### Bulk modulus and maximum zone-centre phonon frequency without LO shift in a set of crystals that contain antimony

The following table gives the bulk modulus and maximum zone-centre phonon frequency without LO shift for 9 crystals that contain antimony. The values are results of GFN1-xTB calculations run in tblite.

| crystal | bulk modulus (GPa) | max. phonon at Γ, no LO shift (cm⁻¹) |
|---|---|---|
| In4SbP3 (P-43m) | 62 | 325.51 |
| Al6SbAsP4 (Pm) | 68 | 424.42 |
| Ga3SbAs2P2 (Cm) | 62 | 327.70 |
| B5SbAs2P2 (R3m) | 151 | 782.67 |
| Al3Ga3SbP5 (P3m1) | 69 | 458.41 |
| AlGa6Sb2As5 (Cm) | 57 | 334.04 |
| Al2Ga4SbP5 (Pm) | 69 | 416.98 |
| Al5GaSbP5 (Cm) | 70 | 418.81 |
| Ga4SbAsP2 (R3m) | 62 | 329.12 |

Among the entries, B5SbAs2P2 has the highest bulk modulus, at 151 GPa, and AlGa6Sb2As5 has the lowest bulk modulus, at 57 GPa. Crystals with a higher maximum zone-centre phonon frequency without LO shift tend to have a higher bulk modulus as well, although the relation is not strict.

The trend does not hold for all pairs. The maximum zone-centre phonon frequency without LO shift of AlGa6Sb2As5 is higher than that of In4SbP3 (334.04 cm⁻¹ against 325.51 cm⁻¹), but its bulk modulus is lower (57 GPa against 62 GPa). A comparison of group means shows that the 6 crystals that contain gallium average 65 GPa in bulk modulus, and the others 94 GPa.

Calculations of this kind do not show whether all of these crystals can be made. Some of them exist only on paper.